The table below lists the density of states near the Fermi level and change in volume per atom of 13 point defects in crystals that contain gold, all calculated with PBE in Quantum ESPRESSO.

```
crystal     crystal structure                      defect  DOS within 0.4 eV of the Fermi level (states/eV per atom)  change in volume (%)
CuAu7                   Fm-3m                    14.3% Ni                                                       0.49                  −5.5
YCu4Au                  F-43m  Sc-doped, cell of 24 atoms                                                       0.50                  −1.8
Au2PbP2                  Cmcm                      25% Al                                                       0.34                  −1.4
Au3Pt3Mo2                P4mm                    16.7% Zn                                                       1.46                  −1.1
Hf2Au                  I4/mmm                      10% Nb                                                       0.59                  −1.0
MgAu                CsCl type  Cu-doped, cell of 32 atoms                                                       0.29                  −0.7
Tl2Au                  I4/mcm                      25% Pb                                                       0.43                  −0.7
AuSn                NiAs type  Cd-doped, cell of 32 atoms                                                       0.34                  −0.5
LiCuAu                   Imma                    8.33% Al                                                       0.31                  −0.3
In3Au4Sn                 Pmm2                    6.25% Ag                                                       0.34                  −0.1
In7Au4Sn                P-43m  Hg-doped, cell of 24 atoms                                                       0.35                   0.1
KAu5                   P6/mmm  Rb-doped, cell of 36 atoms                                                       0.23                   0.5
Mg2Zn2AgAu              P-6m2  Cd-doped, cell of 36 atoms                                                       0.26                   1.5
```

Crystals with a higher density of states near the Fermi level mostly show a smaller change in volume per atom, even if a few do not follow this pattern. A counterexample is provided by Hg-doped In7Au4Sn and Cu-doped MgAu. With a density of states near the Fermi level of 0.35 states/eV per atom, Hg-doped In7Au4Sn lies above Cu-doped MgAu at 0.29 states/eV per atom, but its change in volume per atom, at 0.1 %, is larger than the −0.7 % found for Cu-doped MgAu. The density of states near the Fermi level is highest for Au3Pt3Mo2 with 16.7% Zn (1.46 states/eV per atom) and lowest for Rb-doped KAu5 (0.23 states/eV per atom).